**Table of electron affinity, band gap and ionisation energy across films with (001) faces that contain oxygen**

The following table gives calculated electron affinity, band gap and ionisation energy for 9 films with (001) faces that contain oxygen. The calculations used HSE06@PBE and were carried out in GPAW. Keep in mind that the geometries come from an earlier relaxation with LDA.

\begin{tabular}{lrrrrr}
\hline
crystal & crystal structure & film & electron affinity (eV) & band gap (eV) & ionisation energy (eV) \\
\hline
Ba2SnO4(001) & I4/mmm & 19.8 Å & 0.90 & 4.107 & 5.011 \\
BaCO3(001) & Pnma & 8.9 Å & 0.56 & 4.893 & 5.449 \\
MgO(001) & – & 8 Å, Mg at the surface & 1.28 & 5.194 & 6.477 \\
WPbO4(001) & I4\_1/a & 8.7 Å & 3.34 & 4.001 & 7.343 \\
Ta2O5(001) & C2/m & 6.9 Å & 3.07 & 4.569 & 7.634 \\
HfO2(001) & rutile & 6.4 Å & 1.82 & 5.859 & 7.679 \\
MgSiO3(001) & Pnma & 9.5 Å & 2.61 & 5.441 & 8.053 \\
ZnSnO3(001) & C2/m & 17.4 Å & 5.96 & 3.139 & 9.098 \\
SiO2(001) & P4\_12\_12 & 10.3 Å & 3.58 & 5.713 & 9.293 \\
\hline
\end{tabular}

Sorting by electron affinity and by ionisation energy gives broadly similar orders, since crystals with a larger electron affinity tend to have a higher ionisation energy. When WPbO4(001) and HfO2(001) are compared, the tendency is reversed: WPbO4(001) has the larger electron affinity, 3.34 eV against 1.82 eV, yet its ionisation energy is lower, 7.343 eV against 7.679 eV. The ionisation energy spans a range from 5.011 eV for Ba2SnO4(001) up to 9.293 eV for SiO2(001).